A table of minimum direct gap and effective electron mass for crystals that contain tellurium

Calculations with PBEsol in GPAW 26.7.0 provide the minimum direct gap and effective electron mass of the 7 crystals that contain tellurium gathered in the table below. It should be said that the structures were not relaxed in these calculations but had been relaxed beforehand with r2SCAN+D3(BJ).

| crystal | structure | minimum direct gap (eV) | electron mass (mₑ) |
|---|---|---|---|
| Bi2Te3 | R-3m | 0.35 | 0.09 |
| GaInTeSe | R3m | 0.44 | 0.08 |
| BiSbTeSe2 | R3m | 0.51 | 0.13 |
| ScSbTe2Se | P2_1/m | 0.90 | 0.80 |
| BiTeCl | P6_3mc | 1.16 | 0.19 |
| MoTeSe | P-3m1 | 1.18 | 0.59 |
| Mo3TeSeS4 | Cm | 1.41 | 0.64 |

Of the crystals listed, Mo3TeSeS4 has the largest minimum direct gap, 1.41 eV, and Bi2Te3 the smallest, at 0.35 eV. A tendency can be seen between the two properties, in that a larger minimum direct gap usually comes with a larger effective electron mass. Compare MoTeSe and ScSbTe2Se. Although the minimum direct gap of MoTeSe is larger (1.18 eV against 0.90 eV), its effective electron mass (0.59 mₑ) is smaller than the 0.80 mₑ of ScSbTe2Se.